The shear modulus and lattice parameter a of crystals with the Heusler structure

Calculated with PBEsol in the unnamed code, the shear modulus and lattice parameter a of 15 crystals with the Heusler structure are set out below.

| crystal | shear modulus (GPa) | a (Å) |
|---|---|---|
| Ac2ZnHg | 22.04 | 7.8211 |
| AgPd2Sn | 24.39 | 6.3917 |
| Al2CoAu | 31.58 | 6.0084 |
| Ni2AgSn | 34.19 | 6.0882 |
| Ti2TaW | 36.99 | 6.3662 |
| ErYCu2 | 37.08 | 6.8236 |
| LuYCu2 | 40.85 | 6.7629 |
| Cu2AgRh | 45.86 | 5.9574 |
| Al2CoAg | 46.48 | 6.0014 |
| AlNi2Mo | 48.02 | 5.8425 |
| Li2TiAl | 49.10 | 6.1401 |
| Al2CoCu | 70.42 | 5.7732 |
| ZnFeCo2 | 84.14 | 5.6086 |
| AlRu2Mo | 96.18 | 6.0549 |
| VAlFe2 | 148.23 | 5.6394 |

There is a general tendency for a larger lattice parameter a to be accompanied by a lower shear modulus. The tendency does not hold for LuYCu2 and Al2CoAu. Here the crystal with the larger lattice parameter a, LuYCu2 (6.7629 Å against 6.0084 Å), has the higher shear modulus (40.85 GPa against 31.58 GPa). Another exception is found for AlRu2Mo and AlNi2Mo. Of the two, AlRu2Mo has the larger lattice parameter a, at 6.0549 Å against 5.8425 Å, but its shear modulus (96.18 GPa) is higher than that of AlNi2Mo (48.02 GPa). Compare Al2CoAu and AlRu2Mo: the lattice parameter a differs little (6.0084 Å against 6.0549 Å), while the shear modulus differs markedly (31.58 GPa against 96.18 GPa).